Calculated density of states near the Fermi level and distance to the site's neighbours for point defects in crystals that contain copper

We use Quantum ESPRESSO to calculate, with PBEsol, the density of states near the Fermi level and distance to the site's neighbours of 8 point defects in crystals that contain copper. The table collects the results.

```json
[
  {"crystal": "Hf2Cu", "crystal structure": "I4/mmm", "defect": "Pt-doped, −0.8% biaxial strain in the (001) plane, cell of 27 atoms", "DOS within 0.4 eV of the Fermi level (states/eV per atom)": 0.558, "mean distance to neighbours (Å)": 2.909},
  {"crystal": "Al2Cu4Pt", "crystal structure": "R3m", "defect": "25% Cd", "DOS within 0.4 eV of the Fermi level (states/eV per atom)": 0.363, "mean distance to neighbours (Å)": 2.895},
  {"crystal": "CuAgPt", "crystal structure": "P3m1", "defect": "25% Au", "DOS within 0.4 eV of the Fermi level (states/eV per atom)": 0.401, "mean distance to neighbours (Å)": 2.766},
  {"crystal": "Ga2Cu", "crystal structure": "P4/mmm", "defect": "25% Al", "DOS within 0.4 eV of the Fermi level (states/eV per atom)": 0.251, "mean distance to neighbours (Å)": 2.652},
  {"crystal": "LaCu5", "crystal structure": "P6/mmm", "defect": "10% Au", "DOS within 0.4 eV of the Fermi level (states/eV per atom)": 0.589, "mean distance to neighbours (Å)": 2.617},
  {"crystal": "ZnCu", "crystal structure": "CsCl type", "defect": "12.5% Fe", "DOS within 0.4 eV of the Fermi level (states/eV per atom)": 0.263, "mean distance to neighbours (Å)": 2.502},
  {"crystal": "Ba2CuH6", "crystal structure": "Cmce", "defect": "8.33% O", "DOS within 0.4 eV of the Fermi level (states/eV per atom)": 0.161, "mean distance to neighbours (Å)": 1.918},
  {"crystal": "CuO", "crystal structure": "zinc blende", "defect": "25% N", "DOS within 0.4 eV of the Fermi level (states/eV per atom)": 0.763, "mean distance to neighbours (Å)": 1.822}
]
```

The distance to the site's neighbours does not follow the density of states near the Fermi level in any clear way across these crystals. The distance to the site's neighbours is largest for Pt-doped Hf2Cu and smallest for CuO with 25% N: 2.909 Å against 1.822 Å.